### Crystals of space group P4/mmm: elastic constant C11, elastic constant C44 and birefringence

PBEsol calculations in Quantum ESPRESSO supply the elastic constant C11, elastic constant C44 and birefringence for the 7 crystals of space group P4/mmm of this table.

| crystal | C11 (GPa) | C44 (GPa) | birefringence, extraordinary less ordinary index |
|---|---|---|---|
| BaYSe2F | 128.5 | 19.4 | -0.395 |
| CsRbH2 | 48.5 | 5.9 | -0.010 |
| CsKF2 | 44.9 | 9.3 | -0.003 |
| RbKH2 | 55.0 | 5.4 | -0.003 |
| BaSrCl4 | 52.9 | 9.8 | 0.006 |
| BaNa4S2Cl2 | 34.3 | 4.5 | 0.126 |
| KN3 | 39.7 | 0.1 | 0.422 |

In most cases, a crystal with a higher birefringence has a lower elastic constant C11. RbKH2 runs against this: its birefringence is higher than that of CsRbH2 (-0.003 against -0.010), yet its elastic constant C11 is higher (55.0 GPa against 48.5 GPa). The elastic constant C11 ranges from 34.3 GPa for BaNa4S2Cl2 to 128.5 GPa for BaYSe2F.